## Results for films that contain aluminium: band gap and surface energy

The following 15 films that contain aluminium were calculated with r2SCAN in GPAW 26.7.0, and the table gives their band gap and surface energy.

```json
[
  {"crystal": "AlInTl2Se4(100)", "crystal structure": "I-42m", "film": "4.0 Å", "band gap (eV)": 1.36, "surface energy (J/m²)": 0.2},
  {"crystal": "AlIn2Sb3(11-20)", "crystal structure": "P3m1", "film": "6.8 Å", "band gap (eV)": 0.44, "surface energy (J/m²)": 0.5},
  {"crystal": "Al2InAs3(11-20)", "crystal structure": "P3m1", "film": "6.2 Å", "band gap (eV)": 0.76, "surface energy (J/m²)": 0.8},
  {"crystal": "SrAlGe(11-20)", "crystal structure": "P-6m2", "film": "8.6 Å", "band gap (eV)": 0.00, "surface energy (J/m²)": 0.9},
  {"crystal": "Al3CuAg(11-20)", "crystal structure": "P3m1", "film": "8.4 Å", "band gap (eV)": 0.00, "surface energy (J/m²)": 0.9},
  {"crystal": "Al2InP3(100)", "crystal structure": "Imm2", "film": "5.9 Å", "band gap (eV)": 0.87, "surface energy (J/m²)": 1.0},
  {"crystal": "Al2Ni(100)", "crystal structure": "C2/m", "film": "12.8 Å", "band gap (eV)": 0.00, "surface energy (J/m²)": 1.1},
  {"crystal": "Al2Cu(11-20)", "crystal structure": "CdI2 type", "film": "7.1 Å", "band gap (eV)": 0.00, "surface energy (J/m²)": 1.2},
  {"crystal": "MgAlPt2(001)", "crystal structure": "P2_1", "film": "10.0 Å", "band gap (eV)": 0.00, "surface energy (J/m²)": 1.2},
  {"crystal": "AlB2(10-11)", "crystal structure": "P6/mmm", "film": "10.2 Å", "band gap (eV)": 0.00, "surface energy (J/m²)": 1.5},
  {"crystal": "HfAl2(10-10)", "crystal structure": "P6_3/mmc", "film": "4.5 Å", "band gap (eV)": 0.00, "surface energy (J/m²)": 1.8},
  {"crystal": "Al2Ru(001)", "crystal structure": "Fddd", "film": "4.4 Å", "band gap (eV)": 0.00, "surface energy (J/m²)": 2.0},
  {"crystal": "HfAl(110)", "crystal structure": "Cmcm", "film": "9.3 Å", "band gap (eV)": 0.00, "surface energy (J/m²)": 2.3},
  {"crystal": "NbAlRu2(110)", "crystal structure": "Heusler", "film": "6.5 Å", "band gap (eV)": 0.00, "surface energy (J/m²)": 2.8},
  {"crystal": "NbAlN2(11-20)", "crystal structure": "R-3m", "film": "7.2 Å", "band gap (eV)": 0.00, "surface energy (J/m²)": 2.9}
]
```

- There is a tendency for the band gap to be smaller in crystals whose surface energy is higher, with some exceptions.
- Al2InP3(100) and AlIn2Sb3(11-20) do not follow this tendency. Al2InP3(100) has the higher surface energy (1.0 J/m² against 0.5 J/m²), but its band gap (0.87 eV) is larger than that of AlIn2Sb3(11-20) (0.44 eV).
- NbAlN2(11-20) has the highest surface energy in this set (2.9 J/m²). The lowest value is that of AlInTl2Se4(100) (0.2 J/m²).
- For the 4 crystals in the table that contain indium, the surface energy averages 0.6 J/m². The remaining crystals average 1.7 J/m².